For 8 crystals of space group P-4m2, the Fermi velocities were computed with r2SCAN using VASP 6.6.1, and the results are given in the table. The calculations start from structures previously relaxed with PBEsol. Values of the mean atomic mass come from the chemical formula alone and are not outputs of the calculations.

```
crystal  mean Fermi velocity (×10⁵ m/s)  mean atomic mass (u)
Ni2BrN                            2.354                 52.82
TiAlN2                            3.289                 25.72
Sn3C                              8.900                 92.04
Ni2HN                             1.761                 33.10
Ge2SnC                            6.229                 69.00
Ni2NF                             1.676                 37.60
CdCuO2                            4.898                 51.99
MgNiTe2                           4.028                 84.55
```

The highest Fermi velocity belongs to Sn3C (8.900 ×10⁵ m/s), the lowest to Ni2NF (1.676 ×10⁵ m/s). There is a general tendency for the Fermi velocity to be higher when the mean atomic mass is higher.

Compared with TiAlN2, Ni2NF has a higher mean atomic mass (37.60 u versus 25.72 u) but a lower Fermi velocity (1.676 ×10⁵ m/s versus 3.289 ×10⁵ m/s), contrary to the general pattern. Averaged over the 4 crystals that contain nitrogen, the Fermi velocity is 2.270 ×10⁵ m/s. The remaining crystals give a mean of 6.014 ×10⁵ m/s.